**Films that contain oxygen: surface energy and band gap from calculation**

All values of surface energy and band gap in this table come from optB88-vdW calculations performed with CP2K on 9 films that contain oxygen.

| crystal | crystal structure | film | surface energy (J/m²) | band gap (eV) |
|---|---|---|---|---|
| TiWO4(010) | Cmmm | 3.4 Å | 1.3 | 0.0 |
| RuO2(001) | rutile | 7.7 Å | 2.1 | 0.0 |
| CdO(110) | zinc blende | 7.3 Å | 0.9 | 0.6 |
| HfSnO4(100) | Cmmm | 6.8 Å | 1.0 | 1.6 |
| TiO2(100) | I4_1/amd | 5.7 Å | 0.9 | 2.1 |
| Ta2O5(110) | Cmmm | 7.4 Å | 0.9 | 2.8 |
| LaCO(010) | C2/m | 7.9 Å | 1.1 | 3.0 |
| GeO2(0001) | P3_221 | 9.6 Å | 1.1 | 3.3 |
| HfO2(001) | P2_1/c | 7.8 Å | 1.9 | 4.1 |

Here the band gap and the surface energy appear to be largely unrelated.